### Distance to the site's neighbours and substitution energy, calculated for point defects in crystals that contain chromium

Using PBEsol in VASP 6.6.1, the distance to the site's neighbours and substitution energy were calculated for 20 point defects in crystals that contain chromium, and the results are tabulated below.

```
crystal,crystal structure,defect,mean distance to neighbours (Å),substitution energy (eV)
ZrCr2,cubic Laves,"W-doped, cell of 24 atoms",2.9095,0.278
TaNbCr4,F-43m,"Ti-doped, cell of 24 atoms",2.8603,-0.142
LiCrPBr,P3m1,"Te-doped, cell of 36 atoms",2.7418,1.383
Cr2AlC,P6_3/mmc,"Zn-doped, cell of 32 atoms",2.7283,0.422
Cr3Si,Pm-3n,"Co-doped, cell of 32 atoms",2.5950,0.695
Cr2CdS4,spinel,"Sb-doped, cell of 28 atoms",2.5772,2.075
Hf4CrN5,I4/m,"P-doped, cell of 30 atoms",2.4018,3.042
CrCuS2,R3m,"Cl-doped, cell of 28 atoms",2.4014,0.524
MgVCrO4,Imma,"Pb-doped, cell of 28 atoms",2.3287,5.008
TaCr3CN3,P3m1,"Si-doped, cell of 32 atoms",2.3086,2.483
Cr2AlB2,Cmmm,"Ga-doped, +1% biaxial strain in the (100) plane, cell of 25 atoms",2.3030,0.666
Ti3CrN4,P4/mmm,"P-doped, cell of 32 atoms",2.2667,4.202
Nb2Cr2CN,P4mm,"Ta-doped, cell of 24 atoms",2.1686,-0.096
NbCrN,P4/nmm,"W-doped, cell of 24 atoms",2.1431,1.787
TiCrN2,P4/mmm,"Fe-doped, cell of 32 atoms",2.1120,0.888
ZnCr2O4,I4_1/amd,"Cu-doped, cell of 28 atoms",1.9662,1.826
TaCrO4,Cmmm,"W-doped, cell of 24 atoms",1.9635,2.690
Cr2CdO4,spinel,"Ga-doped, cell of 28 atoms",1.9292,-0.135
Cr2N,P-31m,"O-doped, cell of 27 atoms",1.9175,-0.203
MnCr2O4,spinel,"Al-doped, cell of 28 atoms",1.8234,-1.978
```

In this table the substitution energy and the distance to the site's neighbours show no clear relation. W-doped ZrCr2 has the largest distance to the site's neighbours (2.9095 Å), while Al-doped MnCr2O4 has the smallest distance to the site's neighbours (1.8234 Å). The mean distance to the site's neighbours is 2.0022 Å over the 5 crystals that contain oxygen and 2.4290 Å over the remainder. Only neutral defects are considered, with atoms exchanged with the pure elements.